### Point defects in crystals that contain silicon: density of states near the Fermi level and maximum atomic spin moment

For 8 point defects in crystals that contain silicon I ran PBEsol calculations in SIESTA 5.4.2. The table shows the resulting density of states near the Fermi level and maximum atomic spin moment.

| crystal | crystal structure | defect | DOS within 0.4 eV of the Fermi level (states/eV per atom) | max. spin moment of an atom (μB) |
|---|---|---|---|---|
| MoSiC2 | P-4m2 | 25% Cr | 0.55 | 2.2 |
| Ni2Pd2SiGe3 | Pm | 12.5% Mn, +3% biaxial strain in the (001) plane | 0.34 | 2.2 |
| CoSi | CsCl type | 12.5% Zn | 0.77 | 0.0 |
| NaAlSi | P4/nmm | Fe-doped, +0.75% biaxial strain in the (001) plane, cell of 24 atoms | 0.30 | 2.1 |
| WSiC2 | R3m | 25% Fe | 0.42 | 2.2 |
| MnSi | P2_13 | Si-on-Mn antisite, cell of 32 atoms | 0.74 | 0.9 |
| FeCo2Si | Heusler | Zn-doped, cell of 32 atoms | 0.96 | 2.7 |
| CoNi2Si6 | P-3m1 | Co-on-Si antisite (next to 3 Co, 1 Ni and 6 Si), cell of 36 atoms | 0.30 | 1.1 |

The maximum atomic spin moment ranges from 0.0 μB for CoSi with 12.5% Zn up to 2.7 μB for Zn-doped FeCo2Si. As far as I can tell, the maximum atomic spin moment doesn't follow the density of states near the Fermi level here, in either direction.